### Computed density of states near the Fermi level and work function of films with (110) faces

The following 9 films with (110) faces were calculated with r2SCAN+D3(BJ) in GPAW 26.7.0, and the table reports their density of states near the Fermi level and work function. Before these calculations, all structures were relaxed with PBEsol.

```
crystal      crystal structure                    film  DOS within 0.2 eV of the Fermi level (states/eV per atom)  work function (eV)
Li3Cd(110)               Fm-3m                  13.9 Å                                                      0.441                 3.3
CsRb2(110)                   –  8 Å, Rb at the surface                                                      1.057                 2.2
Cs(110)                      –  8 Å, Cs at the surface                                                      1.092                 2.0
CsCd2(110)                   –  8 Å, Cd at the surface                                                      0.959                 2.9
CsBa2(110)                   –  8 Å, Ba at the surface                                                      1.769                 2.4
LiPb(110)            CsCl type                  14.9 Å                                                      0.395                 3.6
LiMgSn(110)       half-Heusler                   9.0 Å                                                      0.554                 3.9
AlGaAu(110)       half-Heusler                   4.3 Å                                                      0.422                 4.6
LuAuSn(110)       half-Heusler                   7.0 Å                                                      0.890                 4.2
```

The work functions range from 2.0 eV for Cs(110) to 4.6 eV for AlGaAu(110). In general, the work function falls as the density of states near the Fermi level rises, though not in every case. The trend does not hold for LuAuSn(110) and Li3Cd(110). Although the density of states near the Fermi level of LuAuSn(110) is higher (0.890 states/eV per atom compared with 0.441 states/eV per atom), its work function of 4.2 eV is larger than the 3.3 eV of Li3Cd(110). Averaged over the 4 crystals that contain caesium, the work function is 2.4 eV. The remaining crystals average 3.9 eV.